### Exercise: maximum atomic spin moment and gap between filled and empty levels for a set of point defects in crystals that contain oxygen

For this exercise we take 7 point defects in crystals that contain oxygen and tabulate their maximum atomic spin moment and gap between filled and empty levels. Every value was calculated with HLE16, using VASP. Before these calculations were made, each structure was relaxed using HSE06.

```
crystal   crystal structure                      defect  max. spin moment of an atom (μB)  gap between filled and empty levels (eV)
Al4Bi2O9               Pbam  Ge-doped, cell of 30 atoms                               0.5                                     2.147
InGaZnO4                R3m  Mn-doped, cell of 28 atoms                               4.6                                     2.080
MgTi2O5                Cmcm   P-doped, cell of 48 atoms                               0.5                                     1.222
CaTiO3                 Pnma   P-doped, cell of 40 atoms                               0.4                                     0.678
SiO2                  I-42d  Zn-doped, cell of 24 atoms                               0.4                                     0.507
NbGaO4                 C2/m                      25% Zn                               0.7                                     0.464
Ta2O5                  C2/c  Ir-doped, cell of 28 atoms                               0.9                                     0.299
```

The gap between filled and empty levels is largest for Ge-doped Al4Bi2O9 (2.147 eV) and smallest for Ir-doped Ta2O5 (0.299 eV). In this table there is no clear relation between the maximum atomic spin moment and the gap between filled and empty levels.